**Calculated outward shift of the neighbours and maximum gap near the Fermi level of tellurium vacancies in crystals that contain tellurium**

The following table gives outward shift of the neighbours and maximum gap near the Fermi level for 14 tellurium vacancies in crystals that contain tellurium. These are calculated values, obtained with VASP 6.6.1 at the r2SCAN level.

```
crystal       crystal structure                                                       defect  mean outward shift of neighbours (Å)  max. gap near the Fermi level (eV)
Ge4Te3Se                     Pm                   Te vacancy (site 2 of 2), cell of 31 atoms                                 −0.33                               0.300
BiSbTe2Se                     –            Te vacancy (site 4 of 4), sheet, cell of 19 atoms                                 −0.09                               0.443
HgCdTe2                    P3m1         Te vacancy (next to 1 Cd and 3 Hg), cell of 35 atoms                                 −0.40                               0.445
Pb3TeSe2                   Immm                                 Te vacancy, cell of 29 atoms                                 −0.11                               0.538
MgCd2Hg3Te6                P3m1         Te vacancy (next to 3 Hg and 1 Mg), cell of 35 atoms                                 −0.08                               0.628
BiSbTe3                       –  Te vacancy (next to 2 Bi and 1 Sb), sheet, cell of 19 atoms                                 −0.11                               0.669
Na4Ag4Te2SeS               I4mm                                 Te vacancy, cell of 23 atoms                                 −0.10                               0.905
Zn4TeSeS2                  P3m1                   Te vacancy (site 1 of 2), cell of 47 atoms                                 −0.37                               0.984
Ga7Te10                     R32                   Te vacancy (site 2 of 5), cell of 33 atoms                                 −0.28                               1.018
Cd2PbTe2Se                   Cm                   Te vacancy (site 4 of 4), cell of 35 atoms                                 −0.69                               1.062
ZnCdHgTe3                  P3m1         Te vacancy (next to 1 Cd and 3 Hg), cell of 23 atoms                                 −0.32                               1.261
SrTe                  rock salt                                 Te vacancy, cell of 31 atoms                                 −0.05                               1.794
ZnTe                zinc blende                                 Te vacancy, cell of 31 atoms                                 −0.11                               1.948
Y2TeO2                   I4/mmm                                 Te vacancy, cell of 24 atoms                                 −0.04                               2.045
```

The outward shift of the neighbours and the maximum gap near the Fermi level do not appear to be related in any consistent way here. The 4 crystals that contain cadmium have a mean outward shift of the neighbours of −0.37 Å, against −0.16 Å for the remainder. At the top of the range for outward shift of the neighbours is the Te vacancy in Y2TeO2, with −0.04 Å. At the bottom is the Te vacancy in Cd2PbTe2Se, with −0.69 Å.